**Calculation of formation energy and volume per atom for crystals that contain scandium**

The table lists the formation energy and volume per atom of 10 crystals that contain scandium, as calculated at the HSE06 level with the unnamed plane-wave code. Unlike the other quantities, the mean atomic mass follows from the composition alone and was not obtained from the calculations.

\begin{tabular}{lrrrr}
\hline
crystal & structure & formation energy (eV/atom) & volume per atom (Å³) & mean atomic mass (u) \\
\hline
ScCuTe2 & I-42d & -0.829 & 30.8 & 90.93 \\
Y5ScAs3Te3 & Cm & -1.709 & 26.1 & 91.42 \\
ScZnAsSe & R3m & -0.962 & 26.0 & 66.06 \\
Sc2BiSbS4 & C2 & -1.341 & 24.2 & 68.61 \\
Sc3Sb2S & P-3m1 & -1.387 & 22.4 & 68.41 \\
ScAu7Pt & Imm2 & -0.311 & 17.4 & 179.87 \\
ScTaPb2O6 & Fm-3m & -2.398 & 13.4 & 73.63 \\
ScTaPb2O6 & P2\_1/c & -2.415 & 13.3 & 73.63 \\
YScO3 & Pmn2\_1 & -3.563 & 11.6 & 36.37 \\
Sc2O3 & Pnma & -3.582 & 10.3 & 27.58 \\
\hline
\end{tabular}

The volume per atom and the formation energy are found to rise together in most cases. Y5ScAs3Te3 goes against this: its volume per atom is larger than that of ScAu7Pt (26.1 Å³ against 17.4 Å³), yet its formation energy is lower (-1.709 eV/atom against -0.311 eV/atom). A mean formation energy of -2.990 eV/atom is obtained for the 4 crystals that contain oxygen, compared with -1.090 eV/atom for the rest.